Computed values of density, c-axis phonon-limited hole mobility at 300 K, mean nearest-neighbour distance and basal-plane phonon-limited electron mobility at 300 K for crystals that contain calcium

The table lists the density, c-axis phonon-limited hole mobility at 300 K, mean nearest-neighbour distance and basal-plane phonon-limited electron mobility at 300 K of 7 crystals that contain calcium, as calculated with r2SCAN in VASP 6.6.1. For the mobility, the bands were fitted to HSE06 in VASP, and the electron–phonon couplings come from a GGA in Quantum ESPRESSO.

| crystal | structure | density (g/cm³) | c-axis phonon-limited hole mobility at 300 K (cm²/(V s)) | mean nearest-neighbour distance (Å) | basal-plane phonon-limited electron mobility at 300 K (cm²/(V s)) |
|---|---|---|---|---|---|
| Ca2TeSe | R-3m | 4.061 | 35 | 3.05 | 76.7 |
| CaMoN2 | P6_3/mmc | 6.028 | 289 | 2.20 | 245.6 |
| SrCa2As2 | P-3m1 | 3.434 | 40 | 2.99 | 32.5 |
| Sr2CaTe3 | P-3m1 | 4.596 | 56 | 3.28 | 70.0 |
| Ca3SeS2 | P-3m1 | 3.013 | 15 | 2.88 | 72.3 |
| SrCa2P2 | P-3m1 | 2.655 | 32 | 2.92 | 32.9 |
| SrCa2Sb2 | P-3m1 | 3.724 | 75 | 3.19 | 50.1 |

The highest c-axis phonon-limited hole mobility at 300 K in the table is found for CaMoN2 (289 cm²/(V s)), the lowest for Ca3SeS2 (15 cm²/(V s)). Where the c-axis phonon-limited hole mobility at 300 K is higher, the density is, as a rule, higher too.

An exception is formed by SrCa2As2 and Ca2TeSe: the c-axis phonon-limited hole mobility at 300 K of SrCa2As2 (40 cm²/(V s)) is higher than that of Ca2TeSe (35 cm²/(V s)), yet its density (3.434 g/cm³) is lower than that of Ca2TeSe (4.061 g/cm³). In the series SrCa2P2 32 cm²/(V s), SrCa2As2 40 cm²/(V s), SrCa2Sb2 75 cm²/(V s), a single element is replaced by the next one down its group, and the c-axis phonon-limited hole mobility at 300 K rises at each step.